# Results for mean nearest-neighbour distance and density of states near the Fermi level of films that contain platinum

The mean nearest-neighbour distance and density of states near the Fermi level of 14 films that contain platinum were calculated with PBE by means of VASP 6.6.1. The values are reported in the table below.

| crystal | crystal structure | film | mean nearest-neighbour distance (Å) | DOS within 0.2 eV of the Fermi level (states/eV per atom) |
|---|---|---|---|---|
| Al3CuPt(11-20) | P3m1 | 6.4 Å | 2.50 | 0.3 |
| PtTeSe(11-20) | P3m1 | 9.8 Å | 2.53 | 0.4 |
| Ca2ZnPt(010) | Amm2 | 8.4 Å | 2.73 | 0.5 |
| AgPt(10-10) | R-3m | 6.5 Å | 2.74 | 0.6 |
| MgPtSb(110) | half-Heusler | 4.5 Å | 2.60 | 0.6 |
| PdPtTe2(001) | C2/m | 13.6 Å | 2.59 | 0.6 |
| HfPtGe2(100) | Pmn2_1 | 7.7 Å | 2.61 | 0.7 |
| CuPt(11-20) | R-3m | 8.2 Å | 2.61 | 0.9 |
| PtRu(0001) | – | 9 Å, Pt at the surface | 2.63 | 1.0 |
| Co5Pt2(111) | – | 14 Å, Pt at the surface | 2.47 | 1.1 |
| FeNi2Pt(11-20) | P-6m2 | 3.9 Å | 2.41 | 1.1 |
| VPt2(001) | Immm | 12.6 Å | 2.70 | 1.2 |
| Pt4Ir(001) | I4/m | 7.9 Å | 2.71 | 1.6 |
| Ni5Pt(110) | Pmmm | 8.4 Å | 2.48 | 1.7 |

The values of the mean nearest-neighbour distance are scattered without apparent order when they are set against the density of states near the Fermi level. The values of the mean nearest-neighbour distance extend from 2.41 Å, obtained for FeNi2Pt(11-20), up to 2.74 Å, obtained for AgPt(10-10).